# Table: elastic constant C12, Poisson's ratio and volume per atom of crystals of space group I-4m2

This table gives calculated values of the elastic constant C12, Poisson's ratio and volume per atom for 8 crystals of space group I-4m2. All calculations were carried out with r2SCAN in the unnamed plane-wave code.

| crystal | C12 (GPa) | Poisson's ratio | volume per atom (Å³) |
|---|---|---|---|
| Li2ScInO4 | 144.1 | 0.25 | 10.53 |
| AlGa2N3 | 52.7 | 0.25 | 11.05 |
| LaNbSi2O8 | 51.6 | 0.34 | 11.87 |
| AlGa2P3 | 30.6 | 0.24 | 20.36 |
| AlGa2As3 | 24.7 | 0.24 | 22.80 |
| Ga3BiAs2 | 22.4 | 0.25 | 25.61 |
| Cd5Se2S3 | 35.6 | 0.37 | 26.72 |
| AlGa2Sb3 | 19.2 | 0.24 | 29.05 |

At the top of the range for elastic constant C12 is Li2ScInO4, with 144.1 GPa. At the bottom is AlGa2Sb3, with 19.2 GPa. The elastic constant C12 and the volume per atom broadly move in opposite directions. A crystal with a higher elastic constant C12 will usually have a smaller volume per atom, though not always.

Cd5Se2S3 and AlGa2As3 go against this tendency. The elastic constant C12 is higher for Cd5Se2S3 (35.6 GPa) than for AlGa2As3 (24.7 GPa), whereas the volume per atom of Cd5Se2S3, 26.72 Å³, is larger than that of AlGa2As3, 22.80 Å³. Averaged over the 5 crystals that contain gallium, the elastic constant C12 is 29.9 GPa. The remaining crystals average 77.1 GPa.